Using PBEsol in the unnamed plane-wave code, we calculated the surface energy, work function and mean nearest-neighbour distance of 14 films with (100) faces, and the results are collected in the table below.

```
crystal        crystal structure    film  surface energy (J/m²)  work function (eV)  mean nearest-neighbour distance (Å)
KNi2Se2(100)              I4/mmm   7.7 Å                    0.4                3.83                                 2.50
NiAsO4(100)               I4_1md   9.3 Å                    0.7                7.06                                 1.82
InAu3Sb2(100)             I4/mmm   7.9 Å                    0.8                4.67                                 2.76
CaSb2(100)                  Cmcm   6.8 Å                    0.8                3.74                                 3.06
BaSi(100)                   Cmcm   9.9 Å                    0.8                2.69                                 2.84
La3Sc(100)                  Imm2   9.0 Å                    0.9                2.89                                 3.37
LaSi2(100)              I4_1/amd   8.5 Å                    1.2                3.48                                 2.58
NbWO4(100)                  Cmmm  14.0 Å                    1.5                4.85                                 1.96
CoAuSi2(100)              Pmn2_1   7.0 Å                    1.6                4.82                                 2.27
CoNiSiGe(100)               P2_1   4.5 Å                    1.6                4.76                                 2.25
MgNb2S4(100)                Pnnm  14.3 Å                    1.7                4.64                                 2.45
ZrHfN(100)                  Cmmm   3.7 Å                    2.3                3.79                                 2.18
Nb8In(100)                I4/mmm  19.7 Å                    2.7                3.98                                 2.77
VCoB2(100)                 I-4m2   5.9 Å                    4.1                4.63                                 1.93
```

No crystal in the table has a work function above that of NiAsO4(100), which comes to 7.06 eV, and none falls below that of BaSi(100), at 2.69 eV. As a loose trend, the work function is smaller in those crystals whose mean nearest-neighbour distance is larger. The comparison of InAu3Sb2(100) with ZrHfN(100) goes against the trend. With 2.76 Å to 2.18 Å, InAu3Sb2(100) has the larger mean nearest-neighbour distance, but with 4.67 eV to 3.79 eV, its work function is the larger of the two. The 3 crystals that contain nickel have a mean work function of 5.22 eV, against 4.02 eV for the rest.